Table of density of states near the Fermi level and surface energy for films with (001) faces that contain palladium

For 13 films with (001) faces that contain palladium we computed the density of states near the Fermi level and surface energy with r2SCAN in VASP, and the results are collected in the table.

| crystal | crystal structure | film | DOS within 0.2 eV of the Fermi level (states/eV per atom) | surface energy (J/m²) |
|---|---|---|---|---|
| V4Pd5(001) | I4/mmm | 7.4 Å | 0.868 | 2.0 |
| Ni4Pd(001) | C2/m | 10.6 Å | 1.140 | 2.6 |
| Pd4Se(001) | P-42_1c | 11.3 Å | 0.591 | 1.3 |
| ThPd(001) | Pnma | 5.8 Å | 1.370 | 1.4 |
| Pd(001) | Fd-3m | 6.6 Å | 1.501 | 1.6 |
| Pd4S(001) | P-42_1c | 11.1 Å | 0.546 | 1.4 |
| NiPdSiGe(001) | P2_1 | 11.1 Å | 0.445 | 1.0 |
| PdAs2(001) | Pa-3 | 9.0 Å | 0.473 | 0.9 |
| PdSn(001) | Pnma | 12.6 Å | 0.445 | 1.1 |
| AlPd8(001) | I4/mmm | 7.7 Å | 1.122 | 1.7 |
| PdF2(001) | rutile | 6.9 Å | 0.781 | 0.7 |
| PdPtAs4(001) | P2_1/c | 9.0 Å | 0.429 | 1.1 |
| PdSe2(001) | Pa-3 | 9.3 Å | 0.412 | 0.3 |

The density of states near the Fermi level spans the range from 0.412 states/eV per atom for PdSe2(001) to 1.501 states/eV per atom for Pd(001). The density of states near the Fermi level and the surface energy broadly move together here. Where the density of states near the Fermi level is higher, the surface energy is mostly higher too. The tendency does not hold for PdF2(001) and PdSn(001). The density of states near the Fermi level of PdF2(001) is higher, 0.781 states/eV per atom compared with 0.445 states/eV per atom, but its surface energy, 0.7 J/m², is lower than that of PdSn(001), 1.1 J/m². A further exception is ThPd(001) compared with V4Pd5(001): ThPd(001) has the higher density of states near the Fermi level (1.370 states/eV per atom against 0.868 states/eV per atom), yet its surface energy is lower (1.4 J/m² against 2.0 J/m²).